The density, mean nearest-neighbour distance and formation energy of the 6 crystals of space group R-3 that contain chlorine in the following table are calculated values, obtained with PET-MAD-S 1.6 as implemented in UPET.

| crystal | density (g/cm³) | mean nearest-neighbour distance (Å) | formation energy (eV/atom) |
|---|---|---|---|
| Na3YCl6 | 2.32 | 2.68 | -2.32 |
| In7CCl12 | 3.95 | 2.57 | -0.88 |
| LiBiCl6 | 3.51 | 2.52 | -0.99 |
| PdSnCl6 | 3.86 | 2.48 | -0.82 |
| TiZnCl6 | 3.09 | 2.37 | -1.56 |
| Al7CCl12 | 2.44 | 2.31 | -1.06 |

Among the entries, In7CCl12 has the highest density at 3.95 g/cm³, while Na3YCl6 has the lowest, at 2.32 g/cm³. There is a general tendency for the density to be higher in crystals whose formation energy is higher. PdSnCl6 and In7CCl12 go against this: PdSnCl6 has the higher formation energy of the two (-0.82 eV/atom against -0.88 eV/atom), yet its density is lower (3.86 g/cm³ against 3.95 g/cm³).